## Elastic constant C12, birefringence and transverse speed of sound of crystals that contain scandium

This table holds calculated values of the elastic constant C12, birefringence and transverse speed of sound for 17 crystals that contain scandium. All calculations used PBEsol and were run in VASP 6.6.1.

| crystal | structure | C12 (GPa) | birefringence, extraordinary less ordinary index | transverse speed of sound (km/s) |
|---|---|---|---|---|
| Sc2GaInO6 | P-3m1 | 210.1 | -0.047 | 2.96 |
| LuScO3 | P-3m1 | 173.8 | -0.076 | 2.37 |
| Sc2O3 | P-3m1 | 173.4 | -0.108 | 3.12 |
| ScInO3 | P6_3/mmc | 171.8 | -0.014 | 3.36 |
| LuScO3 | P3m1 | 170.7 | -0.067 | 2.27 |
| ScZn2PN4 | I-4 | 137.9 | 0.030 | 3.82 |
| MgSc4CdO8 | F-43m | 123.3 | 0.000 | 3.91 |
| MgSc4ZnO8 | F-43m | 119.7 | 0.000 | 4.35 |
| ScPdP | half-Heusler | 114.2 | 0.000 | 2.74 |
| ScPdAs | half-Heusler | 102.6 | 0.000 | 2.54 |
| ScNiAs | half-Heusler | 82.6 | 0.000 | 3.46 |
| Sr2ScTaO6 | Fm-3m | 81.2 | 0.000 | 3.98 |
| ScTaSi2O8 | I-4m2 | 80.9 | 0.062 | 4.51 |
| ScAl2InS6 | R3 | 69.8 | -0.009 | 3.35 |
| ScAl2Ga3N6 | P-4m2 | 56.3 | 0.004 | 4.08 |
| MgScS2I | I-4m2 | 43.2 | -0.115 | 2.07 |
| Na2ScH4ClO4 | P4/nmm | 25.9 | -0.038 | 2.46 |

The birefringence ranges from -0.115 for MgScS2I to 0.062 for ScTaSi2O8. The birefringence and the transverse speed of sound broadly follow each other in this table: where one is higher, the other is mostly higher.

Against the tendency, the transverse speed of sound of ScPdAs is lower than that of ScInO3 (2.54 km/s against 3.36 km/s), even though ScPdAs has the higher birefringence (0.000 against -0.014). The tendency also fails for ScZn2PN4 and MgSc4ZnO8. Although the birefringence of ScZn2PN4 (0.030) is higher than that of MgSc4ZnO8 (0.000), the transverse speed of sound of ScZn2PN4 (3.82 km/s) is lower than that of MgSc4ZnO8 (4.35 km/s).